Computed electron affinity, ionisation energy and minimum direct gap for sheets that contain sulfur

The electron affinity, ionisation energy and minimum direct gap of 17 sheets that contain sulfur were calculated with LDA in SIESTA, and the results are collected in the following table. The calculations were performed on structures relaxed beforehand with r2SCAN+D3(BJ).

| crystal | form | electron affinity (eV) | ionisation energy (eV) | minimum direct gap (eV) |
|---|---|---|---|---|
| GaS | single layer | 3.74 | 6.2 | 2.736 |
| WSeS | 2 layers | 4.00 | 5.4 | 1.697 |
| PtSn2S6 | 2 layers | 5.13 | 6.5 | 1.645 |
| In6Se5S | single layer | 4.53 | 6.1 | 1.640 |
| Mo2Se3S | 2 layers | 4.16 | 5.1 | 1.473 |
| Pt2Se3S | single layer | 4.73 | 6.1 | 1.468 |
| WMoSe2S2 | 3 layers | 4.33 | 5.3 | 1.428 |
| InSb2S4Cl | single layer | 4.78 | 6.2 | 1.409 |
| Sb2S3 | 2 layers | 4.49 | 5.6 | 1.276 |
| Zr2HfSnS8 | single layer | 5.80 | 6.6 | 1.152 |
| Sb4Se3S3 | 2 layers | 4.63 | 5.5 | 1.023 |
| ZrHfS4 | 2 layers | 5.56 | 6.6 | 1.010 |
| Zr2Hf3SeS9 | single layer | 5.37 | 6.3 | 0.958 |
| Zr2PtSnS8 | single layer | 5.72 | 6.5 | 0.888 |
| Sn3Se2S4 | 2 layers | 5.47 | 6.3 | 0.845 |
| HfSeS | 3 layers | 5.41 | 5.9 | 0.581 |
| TiZnAs2S8 | 2 layers | 5.56 | 5.8 | 0.276 |

A larger minimum direct gap is, for most entries, accompanied by a smaller electron affinity. PtSn2S6 and Sb2S3 run counter to this tendency. With 1.645 eV, PtSn2S6 has a larger minimum direct gap than Sb2S3 with 1.276 eV, but a larger electron affinity: 5.13 eV compared with 4.49 eV. No crystal in the table exceeds the minimum direct gap of GaS (2.736 eV), and none falls below that of TiZnAs2S8 (0.276 eV). A similar minimum direct gap does not imply a similar electron affinity: Sb4Se3S3 and ZrHfS4 agree closely in minimum direct gap (1.023 eV and 1.010 eV), yet their electron affinities are 4.63 eV and 5.56 eV.